# Minimum direct gap and volume per atom of crystals of three elements

For this part of the report we calculated the minimum direct gap and volume per atom of 16 crystals of three elements using RPBE in SIESTA, and the results are collected in the table. The mean atomic mass in the table is not a calculated result, since it follows directly from the formula.

| crystal | structure | minimum direct gap (eV) | mean atomic mass (u) | volume per atom (Å³) |
|---|---|---|---|---|
| SiSn3C4 | P-43m | 1.7 | 54.0 | 15.177 |
| Ti3GeO8 | P3 | 3.6 | 28.7 | 22.464 |
| SnPb4Se5 | I4/mmm | 0.4 | 134.2 | 31.434 |
| ZrSiO4 | Pmc2_1 | 3.0 | 30.6 | 15.428 |
| LiTaO3 | R-3 | 4.5 | 47.2 | 11.914 |
| HfSnO4 | P-4m2 | 1.5 | 60.2 | 12.121 |
| Si2GeO6 | C2 | 4.4 | 25.0 | 13.548 |
| Al3Sb2P | I-4m2 | 0.9 | 59.2 | 27.447 |
| SrTiO3 | Imma | 1.8 | 36.7 | 12.467 |
| GeSiC2 | R3m | 2.1 | 31.2 | 12.154 |
| AuBS2 | I-42d | 1.8 | 68.0 | 16.822 |
| Sn4PbTe5 | I4/mmm | 0.4 | 132.0 | 35.068 |
| GeSn3O8 | P3 | 1.9 | 46.4 | 23.344 |
| CaPdBr6 | R-3 | 0.6 | 78.2 | 31.025 |
| MgCdSe2 | P3m1 | 1.5 | 73.7 | 29.371 |
| Ba2I2O | Cmmm | 2.9 | 108.9 | 37.896 |

Most of the time, the crystals whose mean atomic mass is higher are also the ones whose volume per atom is larger. This does not hold for HfSnO4 and Ti3GeO8, though: the mean atomic mass of HfSnO4 is higher (60.2 u compared with 28.7 u), yet its volume per atom is smaller than that of Ti3GeO8 (12.121 Å³ compared with 22.464 Å³). LiTaO3 compared with ZrSiO4 does not follow the tendency either. With 47.2 u against 30.6 u, LiTaO3 has the higher mean atomic mass, yet LiTaO3 has a volume per atom of 11.914 Å³, which is smaller than the 15.428 Å³ we got for ZrSiO4. On average, the volume per atom is 14.077 Å³ for the 4 crystals that contain silicon and 24.281 Å³ for the rest.